The values in the table are computed ones: the densities of states near the Fermi level of 17 crystals of three elements, from LDA runs in Quantum ESPRESSO. The mean atomic mass is included for reference and is simply worked out from the formula of each crystal.

| crystal | DOS within 0.2 eV of the Fermi level (states/eV per atom) | mean atomic mass (u) |
|---|---|---|
| TiAlW2 (Heusler) | 1.410 | 111 |
| HfCrMo2 (P2/m) | 0.804 | 106 |
| TaSeS (P-6m2) | 0.787 | 97 |
| Mo2P2O (R-3m) | 0.564 | 54 |
| CaHfPt2 (Amm2) | 0.507 | 152 |
| AlIn2As3 (P-3m1) | 0.484 | 80 |
| YPt3B (R-3m) | 0.453 | 137 |
| Ga2InCu (P4/mmm) | 0.403 | 79 |
| Ti2WSi2 (P4/mbm) | 0.402 | 67 |
| Cd5Te3Se2 (R-3m) | 0.345 | 110 |
| GaSb2As3 (I-4m2) | 0.291 | 90 |
| SrAg2Si2 (I4/mmm) | 0.286 | 72 |
| Al3Sb2As5 (R3m) | 0.274 | 70 |
| LaCuO3 (cubic perovskite) | 0.216 | 50 |
| Ga5PbP4 (R3m) | 0.098 | 68 |
| MnGeO4 (Cmmm) | 0.079 | 32 |
| B2AsN (P3m1) | 0.048 | 28 |

The density of states near the Fermi level spans the range from 0.048 states/eV per atom for B2AsN to 1.410 states/eV per atom for TiAlW2. If you compare two crystals from the table, the one with the higher mean atomic mass usually also has the higher density of states near the Fermi level.

An example that breaks the trend is GaSb2As3, which has a higher mean atomic mass than Mo2P2O (90 u and 54 u) but a density of states near the Fermi level that is lower (0.291 states/eV per atom and 0.564 states/eV per atom). For the 3 crystals that contain aluminium, the density of states near the Fermi level averages 0.723 states/eV per atom, compared with 0.377 states/eV per atom for all the others. TiAlW2 and Cd5Te3Se2 have almost the same mean atomic mass, 111 u and 110 u, but their density of states near the Fermi level differs clearly, 1.410 states/eV per atom against 0.345 states/eV per atom.